### Table of density and volume per atom for crystals of space group R-3m

Below are 18 crystals of space group R-3m. We calculated their density and volume per atom with rVV10, using the unnamed code. The mean atomic mass is taken from the formula. It is not a result of the calculations.

```
crystal     mean atomic mass (u)  density (g/cm³)  volume per atom (Å³)
Ti2Si4C5                    24.4              3.7                11.023
ZnCN2                       26.4              4.0                11.014
MgCl2                       31.7              2.4                22.412
Zr2Si4C5                    32.3              4.4                12.170
ZnCl2                       45.4              3.5                21.621
Hf2Si4C5                    48.1              6.7                11.968
GaS                         50.9              3.8                22.463
GeSnSb4S8                   66.8              4.5                24.614
Ga3Ge2                      70.9              5.8                20.262
GeSe                        75.8              5.0                25.297
Ge4TeSe3                    81.9              5.1                26.616
ZrSe2                       83.1              5.2                26.298
Zr2AlRh4As                  87.0              8.7                16.521
GeSb2Se4                    90.3              5.8                26.009
GeSnSb4Se8                  93.6              5.6                27.590
GePb3Se4                   126.3              6.8                30.885
Bi2Se3                     131.0              7.3                29.962
Tl2O                       141.6              9.8                23.883
```

The volume per atom is largest for GePb3Se4 (30.885 Å³) and smallest for ZnCN2 (11.014 Å³). Crystals with a higher mean atomic mass tend to have a larger volume per atom as well. The trend is not strict. For Zr2AlRh4As the mean atomic mass is 87.0 u, for GeSnSb4S8 it is 66.8 u. So Zr2AlRh4As has the higher mean atomic mass. But the volume per atom of Zr2AlRh4As (16.521 Å³) is smaller than that of GeSnSb4S8 (24.614 Å³). Compare MgCl2 and Zr2Si4C5. The mean atomic mass is nearly equal (31.7 u and 32.3 u). The volume per atom, however, is 22.412 Å³ and 12.170 Å³. Take the 4 crystals that contain carbon. On average, their volume per atom is 11.544 Å³. The other crystals average 24.602 Å³. Going down a group gives this series: Ti2Si4C5 11.023 Å³, Zr2Si4C5 12.170 Å³, Hf2Si4C5 11.968 Å³. The volume per atom shows no steady rise or fall.